**Computed volume per atom and maximum atomic spin moment for crystals of space group P2_1/m that contain oxygen**

The table that follows gathers 13 crystals of space group P2_1/m that contain oxygen together with their volume per atom and maximum atomic spin moment. The values are not measured but calculated, with PBE+U as implemented in VASP. I have included the mean atomic mass for reference. It is taken from the formula, not computed.

```
crystal   mean atomic mass (u)  volume per atom (Å³)  max. spin moment of an atom (μB)
Fe2PbO3                  61.15                 17.30                               3.7
CsV3O8                   34.48                 15.85                               0.0
RbV3O8                   30.52                 15.04                               0.0
KV3O8                    26.66                 14.87                               0.0
NaV3O8                   25.32                 13.28                               0.0
V3InO7                   34.51                 12.29                               1.9
CrNiAgO4                 40.37                 12.04                               1.8
Fe2P3O10                 24.31                 12.01                               4.1
Ti3MnO7                  28.23                 11.99                               4.6
CrCuO2F2                 30.92                 11.99                               2.2
LiMnGeO4                 28.36                 10.76                               3.9
CoCu2O3                  39.00                 10.57                               2.7
V2MnCrO6                 30.48                 10.38                               4.6
```

Although the volume per atom of CrNiAgO4 (12.04 Å³) is close to that of Ti3MnO7 (11.99 Å³), their maximum atomic spin moments differ markedly, at 1.8 μB and 4.6 μB. I find that volume per atom and maximum atomic spin moment tend to move in opposite directions: where the volume per atom is larger, the maximum atomic spin moment is usually smaller.

Consider Fe2PbO3 and NaV3O8. The volume per atom is 17.30 Å³ for Fe2PbO3 and 13.28 Å³ for NaV3O8, so Fe2PbO3 has the larger volume per atom. Its maximum atomic spin moment, however, is larger: 3.7 μB, as against 0.0 μB. The mean maximum atomic spin moment is 4.4 μB for the 3 crystals that contain manganese and 1.6 μB for all the others.